Calculated electron affinity and band gap for 12 films that contain tellurium. Method: PBEsol. Code: Quantum ESPRESSO. Before these runs, all structures were relaxed with PBE.

```
crystal               crystal structure                     film  electron affinity (eV)  band gap (eV)
GeTe(11-20)                         R3m                    4.2 Å                     4.1            0.5
Sr3Cd3Ge3Te8Se4(100)                  –  13 Å, Se at the surface                     4.7            0.7
SnPbTeSe(11-20)                     R3m                    8.9 Å                     3.9            0.8
Cd5Te3Se2(110)                        –  12 Å, Se at the surface                     4.5            0.9
MgHgTeSe(11-20)                     R3m                   13.5 Å                     4.4            0.9
HgTe(110)                   zinc blende                    4.7 Å                     3.9            1.2
Cd5Te4Se(11-20)                     R3m                    9.2 Å                     4.1            1.3
Cd3Te2Se(010)                      Imm2                    6.9 Å                     4.0            1.4
Cd3TeSeS(100)                      Imm2                    4.4 Å                     3.8            1.6
SrCaTeS(11-20)                      R3m                   11.0 Å                     2.7            1.6
ZnCdTe2(11-20)                     P3m1                    9.0 Å                     3.8            1.7
BeTe(11-20)                    wurtzite                   12.0 Å                     3.2            2.2
```

Largest value of electron affinity is for Sr3Cd3Ge3Te8Se4(100) (4.7 eV). Smallest is for SrCaTeS(11-20) (2.7 eV). As electron affinity goes up, band gap mostly goes down. A few rows do not fit. Compare Cd5Te4Se(11-20) and SnPbTeSe(11-20). Cd5Te4Se(11-20) has the larger electron affinity, 4.1 eV against 3.9 eV. But its band gap is larger, 1.3 eV against 0.8 eV. Of these crystals, 7 contain selenium. Their electron affinities average 4.2 eV, against 3.5 eV for the others.